Listed here are 12 crystals that contain rhenium with their formation energy and volume per atom. The values come from calculations with r2SCAN+D3(BJ), run in VASP 6.6.1. The column of mean atomic masses is taken from the formulas and not from the calculations.

| crystal | structure | mean atomic mass (u) | formation energy (eV/atom) | volume per atom (Å³) |
|---|---|---|---|---|
| ReMoP2I2 | Pmc2_1 | 99.65 | -0.0111 | 22.4 |
| ReSnSe2S2 | P3m1 | 87.83 | -0.1615 | 21.5 |
| Re4Te3SeS4 | Pm | 111.24 | -0.2385 | 20.9 |
| ReSeS | R3m | 99.08 | -0.2591 | 18.7 |
| Re2SeS3 | P-3m1 | 91.26 | -0.3276 | 18.4 |
| ReW3Te4S4 | Pm | 114.70 | -0.3572 | 22.2 |
| NbRe3Se3S5 | P3m1 | 87.40 | -0.5188 | 19.3 |
| Re2WS6 | P-6m2 | 83.18 | -0.5702 | 18.8 |
| ReWS4 | P-6m2 | 83.05 | -0.6775 | 18.0 |
| ReMoS4 | R3m | 68.40 | -0.7172 | 18.0 |
| ReMoS4 | Pm | 68.40 | -0.7350 | 17.7 |
| ReMo3Se2S6 | P3m1 | 68.70 | -0.8132 | 18.3 |

A higher mean atomic mass goes, on the whole, with a larger volume per atom. ReSeS runs against this tendency: its mean atomic mass of 99.08 u is higher than that of ReSnSe2S2 (87.83 u), yet its volume per atom, 18.7 Å³, is smaller than the 21.5 Å³ of ReSnSe2S2. In this set the volume per atom is largest for ReMoP2I2 (22.4 Å³) and smallest for ReMoS4 (Pm) (17.7 Å³).